The table lists the maximum atomic spin moment and maximum gap near the Fermi level of 7 point defects in crystals that contain niobium. All values were calculated with PBEsol in SIESTA. The structures used here come from an earlier relaxation with r2SCAN.

| crystal | crystal structure | defect | max. spin moment of an atom (μB) | max. gap near the Fermi level (eV) |
|---|---|---|---|---|
| Nb2FePtSn2 | I-42d | Tl-doped, cell of 24 atoms | 0.550 | 0.37 |
| Ca2NbBiO6 | Amm2 | La-doped, cell of 40 atoms | 0.486 | 1.47 |
| NbInO4 | P2/c | W-doped, cell of 24 atoms | 0.466 | 2.85 |
| Lu2TaNbO8 | P2 | Lu vacancy (site 1 of 2), cell of 23 atoms | 0.506 | 2.92 |
| Li2TaNbO6 | R3 | Zr-doped, cell of 40 atoms | 0.118 | 3.40 |
| Na2TaNbO6 | C2 | Na vacancy (site 2 of 2), cell of 29 atoms | 0.142 | 3.74 |
| LaNbO4 | C2/c | Sr-doped, cell of 24 atoms | 0.082 | 4.10 |

Tl-doped Nb2FePtSn2 has the largest maximum atomic spin moment in the table, at 0.550 μB. Sr-doped LaNbO4 has the smallest maximum atomic spin moment, at 0.082 μB. Crystals with a larger maximum gap near the Fermi level mostly have a smaller maximum atomic spin moment. This is a trend, not a strict rule. Compare the Lu vacancy in Lu2TaNbO8 with La-doped Ca2NbBiO6. The maximum gap near the Fermi level is larger for the Lu vacancy in Lu2TaNbO8 (2.92 eV) than for La-doped Ca2NbBiO6 (1.47 eV). But the maximum atomic spin moment of the Lu vacancy in Lu2TaNbO8 (0.506 μB) is larger than that of La-doped Ca2NbBiO6 (0.486 μB).